Outward shift of the neighbours and density of states near the Fermi level across copper vacancies

The following table gives outward shift of the neighbours and density of states near the Fermi level for 10 copper vacancies. The values were obtained from r2SCAN calculations performed with the unnamed plane-wave code.

```
crystal,crystal structure,defect,mean outward shift of neighbours (Å),DOS within 0.4 eV of the Fermi level (states/eV per atom)
Li4CuAgBi2,R3m,"Cu vacancy, cell of 31 atoms",-0.10,0.093
Cu3SbSe4,Pmn2_1,"Cu vacancy (site 2 of 2), cell of 31 atoms",-0.07,0.338
SrCu2Sb2,P4/nmm,"Cu vacancy (5-fold site), cell of 29 atoms",-0.04,0.321
TlCu2Te2,I4/mmm,"Cu vacancy, cell of 24 atoms",-0.03,0.422
Ni2Cu7,P-31m,"Cu vacancy (next to 10 Cu and 2 Ni), cell of 26 atoms",-0.02,0.575
AlCu6Sn,Pmm2,"Cu vacancy (site 2 of 4), cell of 31 atoms",-0.02,0.294
TiCu,P4/mmm,"Cu vacancy, cell of 31 atoms",-0.01,1.190
Al2Cu,Cmcm,"Cu vacancy, cell of 35 atoms",0.00,0.321
Al2CuAg,P2/m,"Cu vacancy, cell of 31 atoms",0.02,0.321
Cu2H,R-3m,"Cu vacancy, cell of 35 atoms",0.04,0.157
```

The outward shift of the neighbours and the density of states near the Fermi level of these crystals do not appear to be related in any systematic way.